For 15 crystals that contain manganese, the maximum atomic spin moment and density of states near the Fermi level were calculated with WC, using SIESTA 5.4.2. The results are collected in the following table. Before these calculations, the structures had been relaxed with a different method, PBEsol.

```
crystal             max. spin moment of an atom (μB)  DOS within 0.2 eV of the Fermi level (states/eV per atom)
Mn3Ga (Pm-3n)                                   0.38                                                      1.420
MnCo2Ni2Pt3 (P4mm)                              2.61                                                      1.389
MnFeCo4Ni2 (P3m1)                               2.38                                                      1.122
Mn2PtMo (F-43m)                                 3.16                                                      1.116
HfMnCo (Imma)                                   1.00                                                      1.098
ScMnCo (Imma)                                   1.00                                                      0.919
Mn3Sn (P6_3/mmc)                                1.73                                                      0.917
VMnPbAs (P3m1)                                  2.77                                                      0.806
MnFe3Pt2 (P4/mmm)                               3.04                                                      0.673
VMnBiAs (P3m1)                                  2.95                                                      0.585
MnCu2Sn (Cmcm)                                  3.44                                                      0.477
LuMnRh2 (Heusler)                               3.70                                                      0.465
MnGaNi2 (I4/mmm)                                3.32                                                      0.437
MnPd2Sb (Heusler)                               3.97                                                      0.388
MnZnO2 (P-6m2)                                  4.49                                                      0.147
```

As a tendency, the density of states near the Fermi level decreased across the table as the maximum atomic spin moment increased. One exception was MnCo2Ni2Pt3: its maximum atomic spin moment was larger than that of ScMnCo (2.61 μB against 1.00 μB), yet its density of states near the Fermi level, 1.389 states/eV per atom, was higher than the 0.919 states/eV per atom of ScMnCo. Among the crystals of the table, Mn3Ga had the highest density of states near the Fermi level, at 1.420 states/eV per atom, and MnZnO2 the lowest, at 0.147 states/eV per atom.